Listed here are the mean nearest-neighbour distance, minimum direct gap and density of 10 crystals that contain antimony, as obtained from r2SCAN calculations run in VASP. Mind that the mean atomic mass is not calculated here. It is fixed by the chemical formula.

| crystal | mean nearest-neighbour distance (Å) | minimum direct gap (eV) | density (g/cm³) | mean atomic mass (u) |
|---|---|---|---|---|
| In4SbAsP2 (P-4m2) | 2.6211 | 0.212 | 5.21 | 89.7 |
| AlIn4Sb3P2 (Imm2) | 2.6608 | 0.347 | 5.07 | 91.3 |
| AlInSbP (P3m1) | 2.4961 | 0.430 | 4.45 | 73.6 |
| LaAg2SbSe2O2 (P4mm) | 2.5201 | 0.561 | 7.24 | 83.3 |
| Al8Sb3As3P2 (P3m1) | 2.4800 | 0.572 | 3.66 | 54.2 |
| LiIn3Sb2Te2 (P-4m2) | 2.7998 | 0.575 | 5.15 | 106.3 |
| CsZnSb (P-6m2) | 3.0975 | 0.865 | 4.85 | 106.7 |
| B8SbAsP6 (Amm2) | 1.9797 | 1.347 | 3.87 | 29.3 |
| Al2B3Sb5 (C2) | 2.3757 | 1.540 | 5.17 | 69.5 |
| BaSrScSbO6 (R3) | 2.1507 | 4.343 | 5.98 | 48.8 |

No crystal in the table exceeds the mean nearest-neighbour distance of CsZnSb, which is 3.0975 Å, and none falls below that of B8SbAsP6, which is 1.9797 Å. There is a tendency for the mean nearest-neighbour distance to be larger when the mean atomic mass is higher. The tendency does not hold for Al2B3Sb5 and Al8Sb3As3P2. With 69.5 u against 54.2 u, Al2B3Sb5 has the higher mean atomic mass, but with 2.3757 Å against 2.4800 Å, its mean nearest-neighbour distance is smaller.